This table holds calculated minimum direct gap and density for 8 crystals of space group P4/nmm. The calculations used PBE as implemented in VASP.

```
crystal   minimum direct gap (eV)  density (g/cm³)
CuPbOF                        0.6             8.60
BaCdBiF                       0.2             7.10
SrAgHSe                       1.1             5.66
SrAgSeCl                      1.1             5.17
LiLaTiO4                      2.4             4.89
BaHCl                         3.5             4.08
NaMgAs                        1.0             2.90
PClF4                         2.4             2.23
```

Of all entries, CuPbOF shows the highest density (8.60 g/cm³) and PClF4 the lowest density (2.23 g/cm³). Where the minimum direct gap is larger, the density is usually lower. LiLaTiO4 has a larger minimum direct gap than NaMgAs (2.4 eV against 1.0 eV). Its density is nevertheless higher: 4.89 g/cm³ against 2.90 g/cm³. The mean density is 3.83 g/cm³ among the 3 crystals that contain chlorine and 5.83 g/cm³ among the others. As a rule PBE gives slightly larger volumes than experiment, hence slightly lower densities. Caveat: makeability is not tested here, and some of these crystals exist only on paper.